### Density of states near the Fermi level and maximum atomic spin moment, calculated for point defects in crystals that contain niobium

Using PBE in GPAW 26.7.0, the density of states near the Fermi level and maximum atomic spin moment were calculated for 12 point defects in crystals that contain niobium, and the results are tabulated below.

| crystal | crystal structure | defect | DOS within 0.4 eV of the Fermi level (states/eV per atom) | max. spin moment of an atom (μB) |
|---|---|---|---|---|
| NbCo2 | cubic Laves | Ti-doped, cell of 24 atoms | 1.57 | 0.335 |
| TiNbCo4 | F-43m | Zr-doped, cell of 24 atoms | 1.48 | 0.501 |
| TaNbCo4 | F-43m | Mn-doped, cell of 24 atoms | 1.47 | 1.615 |
| TaNbCo6 | P4/mmm | Nb vacancy, cell of 31 atoms | 1.05 | 1.145 |
| NbCo3 | P4/mmm | 16.7% Pt, −2% biaxial strain in the (001) plane | 0.75 | 0.642 |
| NbMn2Al | Heusler | Nb vacancy, cell of 31 atoms | 0.73 | 1.978 |
| NbCrC2 | R-3m | C vacancy, cell of 27 atoms | 0.57 | 1.702 |
| Ta2NbC3 | Immm | 25% Mn | 0.44 | 2.482 |
| NbWCN | P3m1 | 16.7% Ti | 0.42 | 0.308 |
| Ti3NbSi8 | Cm | Mn-doped, cell of 24 atoms | 0.39 | 1.895 |
| TaNbVN3 | P3m1 | N vacancy (next to 3 Nb and 3 V), cell of 23 atoms | 0.37 | 0.277 |
| Nb3B4 | Immm | 6.67% Cr, −2% biaxial strain in the (001) plane | 0.33 | 1.315 |

The data show no evident relation between the maximum atomic spin moment and the density of states near the Fermi level. Of all the entries, Ta2NbC3 with 25% Mn has the largest maximum atomic spin moment, at 2.482 μB. The smallest maximum atomic spin moment, 0.277 μB, is found for the N vacancy in TaNbVN3.